For 7 crystals that contain bismuth we calculated the band gap and effective electron mass with LDA, using PySCF 2.15.1, and the results are collected in the table below. All structures were relaxed with rev-vdW-DF2 before these calculations.

<table>
<tr><th>crystal</th><th>structure</th><th>band gap (eV)</th><th>electron mass (mₑ)</th></tr>
<tr><td>GeBiSbTe4</td><td>R3m</td><td>0.3</td><td>0.09</td></tr>
<tr><td>GeBiSbTe4</td><td>C2/m</td><td>0.3</td><td>0.10</td></tr>
<tr><td>GeBi4Te7</td><td>P-3m1</td><td>0.4</td><td>0.11</td></tr>
<tr><td>GeBi2Te4</td><td>R3m</td><td>0.3</td><td>0.12</td></tr>
<tr><td>Ge2Bi3SbTe8</td><td>Pm</td><td>0.4</td><td>0.12</td></tr>
<tr><td>GeBi2Sb2S7</td><td>P3m1</td><td>0.4</td><td>0.20</td></tr>
<tr><td>LiBiO2</td><td>P4mm</td><td>1.4</td><td>0.68</td></tr>
</table>

On the whole, crystals with a larger band gap also tend to have a larger effective electron mass, although the trend is not without exceptions. A counterexample is GeBi4Te7, whose band gap (0.4 eV) is larger than that of GeBi2Te4 (0.3 eV) but whose effective electron mass (0.11 mₑ) is smaller than the value for GeBi2Te4 (0.12 mₑ).